Below are the density of states near the Fermi level and distance to the site's neighbours of 18 point defects in crystals that contain nitrogen. None of these values is measured: each was calculated with PBEsol, using Quantum ESPRESSO.

```
crystal    crystal structure                      defect  DOS within 0.4 eV of the Fermi level (states/eV per atom)  mean distance to neighbours (Å)
Ca2N                    R-3m                       25% C                                                       0.40                           2.4527
Zr4CN3                 Pm-3m                    12.5% Pb                                                       0.32                           2.4466
Ca3AuN                 Pm-3m                       25% C                                                       0.55                           2.4404
Zr4Al2CN               P-3m1   P-doped, cell of 32 atoms                                                       0.39                           2.4245
TaW2N3                 P-6m2                     16.7% O                                                       0.36                           2.4110
ZrTiN2                  R-3m  Pb-doped, cell of 28 atoms                                                       0.36                           2.3969
TiN                rock salt   S-doped, cell of 32 atoms                                                       0.40                           2.3117
Zr2Hf5N7                R-3m                     14.3% C                                                       0.28                           2.2665
Zr2Ti2C3N                R3m                      25% Nb                                                       0.25                           2.2334
Nb4N3                 I4/mmm                     16.7% O                                                       0.37                           2.2290
ZrN                rock salt                     6.25% V                                                       0.34                           2.2232
WN                   WC type  Mo-doped, cell of 36 atoms                                                       0.50                           2.2089
Ti2CN                   Pmmm                    16.7% Zr                                                       0.30                           2.1913
HfTi4N5                 I4/m                      25% Zr                                                       0.42                           2.1824
Ta2Mo2CN               I-4m2   W-doped, cell of 30 atoms                                                       0.45                           2.1383
HgGeN2                  P3m1                      25% Li                                                       0.24                           2.0322
TiNbN2                  P3m1                     12.5% C                                                       0.64                           2.0267
CdGeN2                  P3m1                     12.5% C                                                       0.20                           1.8416
```

The density of states near the Fermi level ranges from 0.20 states/eV per atom for CdGeN2 with 12.5% C to 0.64 states/eV per atom for TiNbN2 with 12.5% C. The density of states near the Fermi level and the distance to the site's neighbours do not appear to be related in any clear way for these crystals.